# Crystals that contain manganese: effective electron mass and maximum atomic spin moment

The table below lists the effective electron mass and maximum atomic spin moment of 8 crystals that contain manganese, calculated with PBEsol in the unnamed code. The mean atomic mass column needs no calculation of the crystal. The formula fixes it. Whether all of these crystals can be made is beyond what such calculations show, and some are only known on paper.

```
crystal            mean atomic mass (u)  electron mass (mₑ)  max. spin moment of an atom (μB)
MnCd3Te4 (P-43m)                    113                 0.1                               4.3
MnCdSe2 (Cm)                         81                 0.2                               4.0
MnZnAl4Te8 (C2)                      89                 0.5                               4.1
MnCdC2O6 (R-3)                       29                 0.8                               4.1
Mn2Sb2O7 (Fd-3m)                     42                 1.1                               2.4
NaMnPO4 (Pnma)                       25                 1.2                               4.1
Mn2FeC6N6 (P-31m)                    21                 1.7                               4.2
MnSiN2 (Pna2_1)                      28                 3.3                               3.5
```

The effective electron mass ranges from 0.1 mₑ for MnCd3Te4 up to 3.3 mₑ for MnSiN2. In most cases a crystal with a higher mean atomic mass than another has a smaller effective electron mass. MnCdSe2 and MnZnAl4Te8 break the rule: MnZnAl4Te8 has a higher mean atomic mass (89 u against 81 u) and still a larger effective electron mass (0.5 mₑ against 0.2 mₑ). Take the 3 crystals that contain cadmium. Their mean effective electron mass is 0.4 mₑ, against 1.6 mₑ for the others.